Listed below are 14 crystals that contain arsenic together with their elastic constant C33, Young's modulus and formation energy. These values were obtained from PET-OMat-S calculations in UPET 0.3.1.

```
crystal      structure  C33 (GPa)  Young's modulus (GPa)  formation energy (eV/atom)
Al2GaTlBAs5        R3m      136.3                  80.17                     −0.0556
CaCoNiAs2        I-4m2      109.6                 105.37                     −0.6135
CuGeAsSe           R3m      116.6                  70.48                     −0.1498
Al4As2PN         P-42m      131.9                 125.85                     −0.5542
Ga2TlAs3         I-4m2       78.5                  70.96                     −0.1570
Li2TiCoAs2       P-4m2       98.8                  73.92                     −0.6554
In5AsP4            R3m      109.3                  76.04                     −0.2270
Al4In3As4P3        R3m      126.5                  87.25                     −0.3711
Ga5As4P            R3m      130.9                  98.60                     −0.3423
Al2GaIn2As5        R3m      113.4                  79.83                     −0.3253
Ga2AsN           P-4m2      144.4                 139.36                     −0.1616
VFeAs2           P-3m1      181.0                 144.84                     −0.2535
In4As2PN         P-42m       87.4                  72.67                     −0.0576
CdSnAs2          I-42d       58.4                  49.82                     −0.1227
```

A tendency is apparent: where the elastic constant C33 is higher, the Young's modulus is usually higher as well. The tendency is not followed by Al2GaTlBAs5 and CaCoNiAs2. Here Al2GaTlBAs5 has the higher elastic constant C33, 136.3 GPa compared with 109.6 GPa, while its Young's modulus of 80.17 GPa is lower than the value of 105.37 GPa for CaCoNiAs2. Another case of this kind is found in CuGeAsSe and Li2TiCoAs2. The elastic constant C33 of CuGeAsSe, 116.6 GPa, is higher than that of Li2TiCoAs2, 98.8 GPa. Nevertheless, the Young's modulus of CuGeAsSe (70.48 GPa) is lower than that of Li2TiCoAs2 (73.92 GPa).